## Computed minimum optical phonon frequency, maximum zone-centre phonon frequency without LO shift, volume per atom and formation energy across crystals of four elements

The table lists the minimum optical phonon frequency, maximum zone-centre phonon frequency without LO shift, volume per atom and formation energy of 11 crystals of four elements, calculated with SevenNet-0 in SevenNet.

```
crystal	min. optical phonon at Γ (cm⁻¹)	max. phonon at Γ, no LO shift (cm⁻¹)	volume per atom (Å³)	formation energy (eV/atom)
AlInBiSb (R3m)	37.45	253.63	35.2	-0.0311
Sr2Mn2ZnSn3 (I4mm)	32.56	201.92	26.9	-0.1323
KLiSO (P3m1)	-45.04	813.61	21.7	-0.9934
K2Al2SO3 (R-3m)	-171.76	971.05	20.1	-2.2364
ZrVIrSi2 (I-4m2)	99.55	496.88	15.5	-0.7797
BaHf2SnO6 (I-42m)	-121.56	778.14	14.4	-2.9562
Sr3Sc2ZrO9 (P-3m1)	-132.70	722.04	14.4	-2.9503
LaYIn2O6 (P4/mmm)	-237.27	734.43	14.3	-2.0878
MgSc2N2F2 (F-43m)	73.80	729.91	13.7	-2.2568
LuYMgO4 (I4mm)	-156.82	828.08	12.0	-3.0939
LuMgScO4 (I4mm)	-246.65	861.82	11.4	-2.9702
```

A higher formation energy generally goes with a larger volume per atom, although not in every case. The tendency does not hold for MgSc2N2F2 and BaHf2SnO6. Although MgSc2N2F2 has a higher formation energy, −2.2568 eV/atom compared with −2.9562 eV/atom, its volume per atom of 13.7 Å³ is smaller than the 14.4 Å³ of BaHf2SnO6. Of all crystals listed, AlInBiSb has the largest volume per atom (35.2 Å³), while LuMgScO4 has the smallest volume per atom (11.4 Å³).

The table reports imaginary phonon frequencies with a negative sign. Any such frequency implies that the structure is not stable in this form.